For 7 zirconium-doped crystals, the table gives the substitution energy, distance to the site's neighbours, density of states near the Fermi level and change in volume per atom as calculated in VASP at the PBEsol level.

```
crystal	crystal structure	defect	substitution energy (eV)	mean distance to neighbours (Å)	DOS within 0.4 eV of the Fermi level (states/eV per atom)	change in volume (%)
TiSi	Cmmm	Zr-doped, +1.2% biaxial strain in the (100) plane, cell of 32 atoms	0.14	2.8092	0.6	1.10
LaAgPb5	P4/mmm	Zr-doped, cell of 28 atoms	2.38	3.3700	0.6	-1.46
HfTiN2	P4/mmm	Zr-doped, cell of 32 atoms	0.20	2.2110	0.4	0.32
NbC	rock salt	Zr-doped, cell of 32 atoms	-0.51	2.2600	0.4	0.88
HfTiCO	R3m	Zr-doped, cell of 28 atoms	0.00	2.2689	0.4	1.74
Hf3TiAl2C2	P3m1	Zr-doped, cell of 32 atoms	-0.05	2.2573	0.3	1.29
HfB2	P6/mmm	Zr-doped, cell of 24 atoms	0.05	2.5082	0.1	0.47
```

Of all entries, Zr-doped LaAgPb5 has the highest substitution energy (2.38 eV) and Zr-doped NbC the lowest substitution energy (−0.51 eV). Crystals with a larger change in volume per atom mostly have a lower substitution energy.

Zr-doped HfTiCO and Zr-doped NbC run counter to this tendency. The change in volume per atom of Zr-doped HfTiCO (1.74 %) exceeds that of Zr-doped NbC (0.88 %), whereas the substitution energy of Zr-doped HfTiCO (0.00 eV) is higher than that of Zr-doped NbC (−0.51 eV). The 3 crystals that contain carbon have a mean substitution energy of −0.19 eV, the others a mean of 0.69 eV. Each defect is neutral, and its energy is taken relative to the pure elements, with which atoms are exchanged.